This table covers 19 crystals of three elements. It shows mean nearest-neighbour distance and band gap. These were computed with PBE+D3, using CP2K. The mean atomic mass does not depend on the method. It follows from the formula.

| crystal | structure | mean nearest-neighbour distance (Å) | mean atomic mass (u) | band gap (eV) |
|---|---|---|---|---|
| Cd3Te2Se | P3m1 | 2.748 | 112 | 0.29 |
| AlBP2 | Pmn2_1 | 2.072 | 25 | 0.57 |
| BaCd3O4 | Pm-3m | 2.520 | 67 | 0.00 |
| Cu2IN | C2 | 2.055 | 67 | 0.00 |
| GaAgO2 | P6_3/mmc | 2.043 | 52 | 0.58 |
| Si2GeC | R3m | 2.048 | 35 | 0.00 |
| SnSeS | P2_1/m | 2.663 | 77 | 0.64 |
| BiSbTe3 | P2/m | 3.090 | 143 | 0.00 |
| Lu3GaO6 | R3 | 2.096 | 69 | 3.72 |
| ZnCd2S3 | P3m1 | 2.439 | 64 | 1.20 |
| Ga2SbAs | R3m | 2.533 | 84 | 0.00 |
| CuBiO2 | P3m1 | 2.125 | 76 | 0.88 |
| Ag2TeSe | R-3m | 2.779 | 106 | 0.00 |
| Li2Sn2C3 | R3m | 2.176 | 41 | 0.00 |
| Zn2SeS | P-4m2 | 2.375 | 60 | 1.59 |
| Ge4SeS7 | P3m1 | 2.449 | 49 | 0.00 |
| ZnCd3Te4 | P-43m | 2.737 | 114 | 0.82 |
| Mg2CdAs2 | P-4m2 | 2.702 | 62 | 0.00 |
| Ga6Sb5P | Cm | 2.580 | 88 | 0.00 |

BiSbTe3 has the largest mean nearest-neighbour distance, at 3.090 Å. GaAgO2 has the smallest, at 2.043 Å. There is a tendency here. A higher mean atomic mass mostly means a larger mean nearest-neighbour distance.

Cu2IN and Ge4SeS7 are one exception. The mean atomic mass of Cu2IN is higher (67 u against 49 u). But its mean nearest-neighbour distance is smaller (2.055 Å against 2.449 Å). SnSeS and CuBiO2 have nearly the same mean atomic mass: 77 u and 76 u. Their mean nearest-neighbour distance differs clearly: 2.663 Å against 2.125 Å.